Extinction coefficient at 193 nm, extinction coefficient at 589 nm, refractive index at 193 nm and reflectance at 589 nm for a set of crystals that contain lead

For 6 crystals that contain lead, the table gives the extinction coefficient at 193 nm, extinction coefficient at 589 nm, refractive index at 193 nm and reflectance at 589 nm as calculated with PBEsol. The calculations were run in VASP.

```
crystal                    extinction coefficient at 193 nm  extinction coefficient at 589 nm  refractive index at 193 nm  reflectance at 589 nm (%)
SiPb6O8 (F-43m)                                        1.48                              0.00                         1.5                       20.5
IrPb (NiAs type)                                       2.15                              3.32                         1.2                       56.5
NbPbO3 (cubic perovskite)                              2.08                              0.64                         2.5                       18.7
ZrSnPb2O6 (P4/mmm)                                     2.14                              0.00                         2.0                       22.6
PbO2 (rutile)                                          0.82                              0.64                         2.1                       20.9
CdPbP2 (P-4m2)                                         2.34                              1.28                         1.1                       33.9
```

- The extinction coefficient at 193 nm and the refractive index at 193 nm mostly move in opposite directions here: when the extinction coefficient at 193 nm is higher, the refractive index at 193 nm tends to be lower.
- This does not hold for NbPbO3 and SiPb6O8. Although NbPbO3 has a higher extinction coefficient at 193 nm, 2.08 against 1.48, its refractive index at 193 nm of 2.5 is higher than the 1.5 of SiPb6O8.
- IrPb and ZrSnPb2O6 are a useful pair here: almost the same extinction coefficient at 193 nm (2.15 versus 2.14), but a clearly different refractive index at 193 nm (1.2 versus 2.0).